Calculated shear modulus, longitudinal speed of sound, mean nearest-neighbour distance and transverse speed of sound for 15 crystals that contain oxygen are tabulated here. Method: PBE, program: unnamed code.

```
crystal                   shear modulus (GPa)  longitudinal speed of sound (km/s)  mean nearest-neighbour distance (Å)  transverse speed of sound (km/s)
AlHO2 (Pnma)                              110                                 9.4                               1.3876                             5.792
AlInCu2O4 (P-3m1)                          47                                 6.0                               1.9163                             2.878
MgMnO3 (R-3)                               90                                 8.2                               1.9295                             4.586
Ti3SnO8 (C222)                             48                                 7.3                               1.9538                             3.323
YCoO3 (Pnma)                               93                                 7.2                               2.0042                             3.872
YCoO3 (cubic perovskite)                   56                                 6.5                               2.0216                             3.005
NbO2 (P4_2/mnm)                            99                                 8.0                               2.0286                             4.145
MgZr4ZnO10 (Amm2)                          53                                 6.8                               2.0344                             3.395
HfO2 (I4_1/amd)                            48                                 5.5                               2.0741                             2.420
NaLiAg2O2 (C2/c)                           17                                 3.8                               2.1105                             1.808
BaSrHfTiO6 (Pmm2)                          82                                 6.1                               2.1230                             3.526
LaGaBi2O6 (R3)                             34                                 4.2                               2.1375                             2.085
La2NiSnO6 (P2_1/c)                         56                                 5.6                               2.1565                             2.860
KYHf2O6 (Fm-3m)                            90                                 6.4                               2.2293                             3.616
KBiO2 (R-3m)                               37                                 4.2                               2.5451                             2.389
```

The longitudinal speed of sound tends to fall as the mean nearest-neighbour distance rises, with some exceptions. The comparison between NbO2 and AlInCu2O4 breaks the pattern. The mean nearest-neighbour distance is 2.0286 Å for NbO2 and 1.9163 Å for AlInCu2O4, but the longitudinal speed of sound of NbO2, 8.0 km/s, is higher than the 6.0 km/s found for AlInCu2O4. KBiO2 has the largest mean nearest-neighbour distance (2.5451 Å), AlHO2 the smallest (1.3876 Å).